For 13 crystals of three elements, the table gives the minimum optical phonon frequency and maximum zone-centre phonon frequency without LO shift. These are calculated values, obtained with PBE in the unnamed code. No calculation is behind the mean atomic mass. It is fixed by the composition given in the formula.

| crystal | structure | mean atomic mass (u) | min. optical phonon at Γ (cm⁻¹) | max. phonon at Γ, no LO shift (cm⁻¹) |
|---|---|---|---|---|
| Ba3Zr2Te7 | I4/mmm | 124.0 | −31 | 185.5 |
| AgAuPd2 | C2/m | 129.4 | 78 | 187.9 |
| KPd2As2 | P4/mmm | 80.4 | 75 | 202.9 |
| ZnAgPt2 | P4/mmm | 140.9 | 67 | 205.7 |
| LaRu2As2 | I4/mmm | 98.2 | 88 | 267.0 |
| TiVW2 | P2/m | 116.6 | 126 | 276.4 |
| Sc2CN | P4/mmm | 29.0 | 236 | 505.3 |
| ScBiO3 | R32 | 60.4 | 94 | 553.1 |
| Li2ZrF6 | P-31m | 24.3 | 161 | 554.6 |
| ZrTi7N4 | Amm2 | 40.2 | 70 | 617.5 |
| HfTiO4 | P-4m2 | 48.4 | −136 | 671.0 |
| WMoO4 | Cmmm | 57.3 | 142 | 698.2 |
| Si2SnC | Pmm2 | 46.7 | 138 | 717.4 |

Looking down the table, you will see that a lower mean atomic mass mostly comes with a higher maximum zone-centre phonon frequency without LO shift, although not in every case. Compare WMoO4 with Sc2CN. The maximum zone-centre phonon frequency without LO shift is 698.2 cm⁻¹ for WMoO4 and 505.3 cm⁻¹ for Sc2CN, so WMoO4 has the higher maximum zone-centre phonon frequency without LO shift. Even so, its mean atomic mass is higher: 57.3 u against 29.0 u.

Si2SnC is another exception. Its maximum zone-centre phonon frequency without LO shift is higher than that of Li2ZrF6 (717.4 cm⁻¹ against 554.6 cm⁻¹), yet its mean atomic mass, at 46.7 u, is higher than the 24.3 u of Li2ZrF6. For the 3 entries that contain oxygen, the maximum zone-centre phonon frequency without LO shift averages 640.8 cm⁻¹. For all other entries the average is 372.0 cm⁻¹. The phonon frequencies below follow the usual convention, with imaginary values printed as negative numbers. Their presence means this form of the structure is not stable.